### A comparison of surface energy, work function and density of states near the Fermi level in films with (010) faces

In the following table, 14 films with (010) faces are compared by their surface energy, work function and density of states near the Fermi level. These values come from calculations with LDA in VASP.

| crystal | crystal structure | film | surface energy (J/m²) | work function (eV) | DOS within 0.2 eV of the Fermi level (states/eV per atom) |
|---|---|---|---|---|---|
| Li2CuO2(010) | Immm | 7.2 Å | 0.77 | 3.556 | 0.191 |
| NiPdSiGe(010) | Pmc2_1 | 17.7 Å | 1.92 | 4.633 | 0.373 |
| AlCoNiAs(010) | Pmc2_1 | 17.1 Å | 2.41 | 4.757 | 0.425 |
| NiPtSi2(010) | Pmc2_1 | 11.5 Å | 2.44 | 4.965 | 0.485 |
| TaNb2CN2(010) | Immm | 6.6 Å | 1.80 | 3.650 | 0.609 |
| ZrTiSi2(010) | Pmc2_1 | 15.3 Å | 2.62 | 3.979 | 0.610 |
| TaSiGe(010) | Fdd2 | 10.9 Å | 2.13 | 4.600 | 0.616 |
| WMo2(010) | Cmmm | 19.8 Å | 3.40 | 4.936 | 0.665 |
| TiTaGe2(010) | Amm2 | 8.9 Å | 1.93 | 4.021 | 0.788 |
| MnNiP(010) | Pnma | 5.2 Å | 2.42 | 5.017 | 0.911 |
| ScCoSi(010) | Pnma | 3.9 Å | 2.22 | 3.707 | 0.938 |
| Ir5Ru(010) | C2/m | 16.2 Å | 3.56 | 5.234 | 1.041 |
| TiTaW2(010) | Cmm2 | 9.0 Å | 2.93 | 4.964 | 1.201 |
| Co3NiSi2(010) | P2_1/m | 3.7 Å | 2.75 | 5.176 | 1.527 |

The surface energy ranges from 0.77 J/m² for Li2CuO2(010) up to 3.56 J/m² for Ir5Ru(010). On the whole, the work function tends to be larger where the surface energy is higher. ZrTiSi2(010) departs from this tendency: its surface energy is higher than that of NiPdSiGe(010) (2.62 J/m² against 1.92 J/m²), yet its work function is smaller (3.979 eV against 4.633 eV).